We report the surface energy and mean nearest-neighbour distance of 13 films that contain sulfur. Every value results from a calculation with PET-OMat-S in UPET.

```
crystal,crystal structure,film,surface energy (J/m²),mean nearest-neighbour distance (Å)
Cr3S4(001),C2/m,16.2 Å,1.248,2.31
ScS(110),rock salt,14.6 Å,0.945,2.57
La2SO2(11-20),P-3m1,6.0 Å,0.852,2.44
LiYS2(11-20),R-3m,7.7 Å,0.796,2.48
ZnS(10-10),P6_3mc,11.1 Å,0.736,2.27
CuS(0001),P6_3/mmc,13.7 Å,0.592,2.21
TiCrS2(10-10),P-3m1,5.9 Å,0.579,2.41
MgZn2HgS4(11-20),P3m1,5.9 Å,0.347,2.36
Cd3SeS2(100),Imm2,6.3 Å,0.344,2.53
LiCuS(101),P4_2/mmc,6.4 Å,0.251,2.33
Cd2SeS(11-20),R3m,4.2 Å,0.238,2.52
MgHgS2(11-20),R3m,4.1 Å,0.231,2.39
CdPbSeS(10-10),P6_3mc,7.1 Å,0.096,2.67
```

The entries do not reveal a consistent dependence of the mean nearest-neighbour distance on the surface energy.